**Results: shear modulus, elastic constant C44, mean nearest-neighbour distance and elastic constant C33 of crystals of space group R3m**

In the table, 10 crystals of space group R3m are listed together with their shear modulus, elastic constant C44, mean nearest-neighbour distance and elastic constant C33, obtained from PET-OMAD-S calculations performed in UPET 0.3.1.

| crystal | shear modulus (GPa) | C44 (GPa) | mean nearest-neighbour distance (Å) | C33 (GPa) |
|---|---|---|---|---|
| Si6GeC7 | 169.48 | 144 | 1.89 | 506 |
| Si4GeCN8 | 138.83 | 95 | 1.68 | 449 |
| Ti2NbN2 | 90.53 | 77 | 2.10 | 351 |
| AlBP2 | 63.34 | 60 | 2.07 | 271 |
| Ge4Te3Se | 25.26 | 40 | 2.72 | 46 |
| ZrSiC2 | 54.60 | 24 | 1.97 | 322 |
| MgCdSe2 | 13.20 | 12 | 2.59 | 74 |
| Hg2SeS | 13.99 | 12 | 2.57 | 85 |
| TiCdAs2 | 12.24 | 7 | 2.47 | 54 |
| K4ZnBiAs | 3.08 | 1 | 3.00 | 33 |

In general, the elastic constant C33 is higher where the shear modulus is higher. This does not hold for Ge4Te3Se compared with MgCdSe2. With a higher shear modulus, 25.26 GPa versus 13.20 GPa, Ge4Te3Se nonetheless has a lower elastic constant C33, 46 GPa versus 74 GPa. The mean elastic constant C33 is 426 GPa among the 3 crystals that contain silicon and 131 GPa among those that do not.